Table of work function and density of states near the Fermi level for films that contain silicon

Each row is one of 13 films that contain silicon. The columns hold work function and density of states near the Fermi level. The values come from PBE calculations run in VASP. The crystal structures were relaxed with PBEsol before these calculations.

| crystal | crystal structure | film | work function (eV) | DOS within 0.2 eV of the Fermi level (states/eV per atom) |
|---|---|---|---|---|
| ZrSi(010) | Cmcm | 4.9 Å | 3.20 | 0.51 |
| Zr2SiGe(100) | Pmn2_1 | 5.7 Å | 3.71 | 0.42 |
| TaSiC2(11-20) | P6_3mc | 8.0 Å | 3.95 | 0.32 |
| TiSi(001) | Pnma | 9.9 Å | 4.08 | 0.85 |
| Ti2PtIrSi4(100) | – | 8 Å, Pt at the surface | 4.41 | 0.58 |
| WMoSi4(010) | Cmmm | 3.9 Å | 4.46 | 1.12 |
| Si2GeC(11-20) | P3m1 | 3.4 Å | 4.48 | 0.12 |
| Ni2SiGe(100) | P2_1 | 9.2 Å | 4.58 | 0.38 |
| TiNiSi4(11-20) | R-3m | 9.1 Å | 4.62 | 0.42 |
| TaNiSi(110) | half-Heusler | 6.0 Å | 4.67 | 0.64 |
| CoNiSi2(001) | P2_1 | 4.4 Å | 4.71 | 0.55 |
| PdPtSi2(100) | Pmn2_1 | 7.1 Å | 4.80 | 0.38 |
| CoNiSi4(10-10) | R-3m | 6.5 Å | 4.84 | 0.51 |

No clear trend links density of states near the Fermi level and work function in these data.